The table lists the defect formation energy, maximum shift of a host atom and outward shift of the neighbours of 15 point defects in crystals that contain antimony, as calculated with PET-OMat-S in UPET 0.3.1.

| crystal | crystal structure | defect | defect formation energy (eV) | max. shift of a host atom (Å) | mean outward shift of neighbours (Å) |
|---|---|---|---|---|---|
| GeSb2Te4 | – | Te-on-Ge antisite, sheet, cell of 28 atoms | 0.5 | 1.0 | 0.463 |
| PdSb2 | Pa-3 | Sb-on-Pd antisite, cell of 24 atoms | 2.0 | 0.2 | 0.237 |
| Ga4InSbP4 | R3m | In-on-Ga antisite (site 2 of 4), cell of 30 atoms | 0.3 | 0.1 | 0.132 |
| TaCoSb | half-Heusler | Co-on-Ta antisite, cell of 24 atoms | -1.4 | 0.1 | 0.129 |
| Al3SbAs2 | Imm2 | As-on-Al antisite (next to 2 As and 2 Sb), cell of 30 atoms | 1.6 | 0.2 | 0.118 |
| In6Sb5As | P3m1 | Sb-on-In antisite (site 6 of 6), cell of 36 atoms | 1.2 | 0.2 | 0.103 |
| VCoSb | half-Heusler | Co-on-V antisite, cell of 24 atoms | 0.7 | 0.1 | 0.078 |
| Ga2In3Sb2P3 | R3m | P-on-Ga antisite (site 2 of 2), cell of 30 atoms | 1.9 | 0.2 | 0.004 |
| BiSbTe3 | – | Te vacancy (next to 1 Bi and 2 Sb), sheet, cell of 19 atoms | 1.4 | 0.2 | -0.021 |
| Sb2S3 | – | Sb-on-S antisite (3-fold site), sheet, cell of 30 atoms | 1.0 | 0.2 | -0.063 |
| Ga4Sb3As | Amm2 | As-on-Sb antisite (site 1 of 2), cell of 32 atoms | -0.3 | 0.1 | -0.133 |
| Y2CuAuSb4 | P-4m2 | Au-on-Sb antisite (site 3 of 3), cell of 32 atoms | 0.4 | 0.2 | -0.158 |
| GaInSb2 | R3m | Ga-on-Sb antisite (next to 1 Ga and 3 In), cell of 28 atoms | 1.0 | 0.2 | -0.160 |
| AlSb | wurtzite | Al vacancy, +1% biaxial strain in the (0001) plane, cell of 35 atoms | 2.6 | 0.2 | -0.177 |
| GaSb | wurtzite | Ga-on-Sb antisite, cell of 36 atoms | 0.6 | 0.2 | -0.187 |

The largest outward shift of the neighbours in the table is found for the Te-on-Ge antisite in GeSb2Te4 (0.463 Å), the smallest for the Ga-on-Sb antisite in GaSb (-0.187 Å). The outward shift of the neighbours cannot be told from the defect formation energy here, since no clear relation between the two is found.

Only neutral defects are considered, and atoms are taken to be exchanged with the pure elements in the energies given.